The following table contains calculated values of minimum direct gaps for 10 crystals that contain zinc. The calculations were carried out in ABINIT with PBE+D3(BJ). The structures were not relaxed in these calculations. They had already been relaxed with PBE. Unlike the other values, the mean atomic mass is not a calculated result. It is taken from the formula.

```json
[
  {"crystal": "MgZn2O3 (P3m1)", "mean atomic mass (u)": 33.84, "minimum direct gap (eV)": 1.3},
  {"crystal": "ZnTe (P6_3mc)", "mean atomic mass (u)": 96.49, "minimum direct gap (eV)": 1.1},
  {"crystal": "MgZn2Se3 (P3m1)", "mean atomic mass (u)": 65.33, "minimum direct gap (eV)": 1.4},
  {"crystal": "ZnS (P6_3mc)", "mean atomic mass (u)": 48.72, "minimum direct gap (eV)": 2.0},
  {"crystal": "MgZnO2 (P3m1)", "mean atomic mass (u)": 30.42, "minimum direct gap (eV)": 1.5},
  {"crystal": "MgZn2S3 (P3m1)", "mean atomic mass (u)": 41.87, "minimum direct gap (eV)": 2.2},
  {"crystal": "MgZn2Te3 (P3m1)", "mean atomic mass (u)": 89.64, "minimum direct gap (eV)": 1.2},
  {"crystal": "ZnCdSn2O6 (R3)", "mean atomic mass (u)": 51.12, "minimum direct gap (eV)": 1.2},
  {"crystal": "Zn2TeS (P3m1)", "mean atomic mass (u)": 72.60, "minimum direct gap (eV)": 0.2},
  {"crystal": "Mg3ZnO4 (Pm-3m)", "mean atomic mass (u)": 25.29, "minimum direct gap (eV)": 3.2}
]
```

When the crystals are compared in pairs, the one with the larger minimum direct gap usually has the lower mean atomic mass. The trend does not hold everywhere. Compared with MgZn2O3, ZnS has a larger minimum direct gap (2.0 eV against 1.3 eV), but its mean atomic mass is higher (48.72 u against 33.84 u). The table can be split into the 3 crystals that contain tellurium and the rest. The mean minimum direct gap is 0.8 eV for the first group and 1.8 eV for the second. For Mg3ZnO4, the minimum direct gap is largest in the table, at 3.2 eV. For Zn2TeS, it is smallest, at 0.2 eV. The series MgZn2O3 1.3 eV, MgZn2S3 2.2 eV, MgZn2Se3 1.4 eV, MgZn2Te3 1.2 eV shows that moving one element down its group of the periodic table does not always shift the minimum direct gap the same way.